We calculated density and volume per atom for 13 crystals that contain tellurium with r2SCAN+rVV10, running VASP 6.6.1. The values follow. Mean atomic mass needs no calculation and is derived from the formula.

```
crystal     structure  density (g/cm³)  volume per atom (Å³)  mean atomic mass (u)
MgCd2Te3        I-4m2             5.10                 34.27                105.32
W3MoTe8          Imm2             8.94                 25.82                139.02
Mo2Te3Se         P3m1             7.41                 24.42                108.95
ScAsTeSe2         R3m             5.38                 25.00                 81.08
SnTeSe            R3m             6.53                 27.58                108.43
Ag2Te          I4/mmm             7.77                 24.47                114.45
ScGe2BiTe5       P3m1             6.45                 29.67                115.24
GaSbTeSe2         R3m             5.96                 26.57                 95.41
HfTiTe2Se2       P3m1             6.65                 26.61                106.58
NbTe2             R3m             7.09                 27.16                116.04
WTeSe             R3m             9.37                 23.07                130.14
HfTeS            P3m1             7.06                 26.51                112.72
ZrHfTe2S2        P2/m             6.04                 26.98                 98.17
```

- A higher mean atomic mass tends to go with a higher density, though not without exceptions.
- An exception is ScGe2BiTe5. Its mean atomic mass, 115.24 u, is higher than that of Mo2Te3Se, 108.95 u, but its density, 6.45 g/cm³, is lower than the 7.41 g/cm³ of Mo2Te3Se.
- The volume per atom of ScGe2BiTe5, 29.67 Å³, exceeds that of Mo2Te3Se, 24.42 Å³, enough to make ScGe2BiTe5 the less dense of the two although its atoms are heavier.